Listed below are 14 crystals that contain platinum with their shear modulus, elastic constant C12 and transverse speed of sound, calculated in MACE at the MACE-MPA-0 level.

<table>
<tr><th>crystal</th><th>structure</th><th>shear modulus (GPa)</th><th>C12 (GPa)</th><th>transverse speed of sound (km/s)</th></tr>
<tr><td>Pt3RuSi3Ge</td><td>R3</td><td>24.1</td><td>138.70</td><td>1.406</td></tr>
<tr><td>Pt3PO4F3</td><td>R3</td><td>15.6</td><td>15.49</td><td>1.560</td></tr>
<tr><td>CsPt2S3</td><td>R-3m</td><td>15.8</td><td>23.73</td><td>1.593</td></tr>
<tr><td>In4Ni3Pt</td><td>R3</td><td>26.6</td><td>84.96</td><td>1.606</td></tr>
<tr><td>Hf4NiPt3Ge4</td><td>R3m</td><td>56.7</td><td>127.39</td><td>2.168</td></tr>
<tr><td>Ni2PdPt</td><td>R3m</td><td>73.9</td><td>157.51</td><td>2.394</td></tr>
<tr><td>PtMo2</td><td>R32</td><td>85.2</td><td>219.99</td><td>2.463</td></tr>
<tr><td>PtIr9</td><td>P-6m2</td><td>135.4</td><td>275.37</td><td>2.483</td></tr>
<tr><td>Co3PdPt2</td><td>P3m1</td><td>84.3</td><td>157.28</td><td>2.487</td></tr>
<tr><td>SrPtTeO6</td><td>P312</td><td>40.9</td><td>86.79</td><td>2.549</td></tr>
<tr><td>PtAs2</td><td>Pa-3</td><td>71.4</td><td>81.19</td><td>2.622</td></tr>
<tr><td>Mn6PtIr</td><td>P-6m2</td><td>95.9</td><td>52.35</td><td>2.795</td></tr>
<tr><td>Nb2Co3Pt3</td><td>P-4m2</td><td>114.0</td><td>209.79</td><td>2.869</td></tr>
<tr><td>PtRu9</td><td>P-6m2</td><td>189.2</td><td>202.20</td><td>3.803</td></tr>
</table>

Across the table, the shear modulus mostly increases with the elastic constant C12. The tendency does not hold for Pt3RuSi3Ge compared with Mn6PtIr. Although the elastic constant C12 of Pt3RuSi3Ge is higher, at 138.70 GPa against 52.35 GPa, its shear modulus of 24.1 GPa is lower than the 95.9 GPa of Mn6PtIr. The elastic constant C12 is highest for PtIr9, at 275.37 GPa, and lowest for Pt3PO4F3, at 15.49 GPa.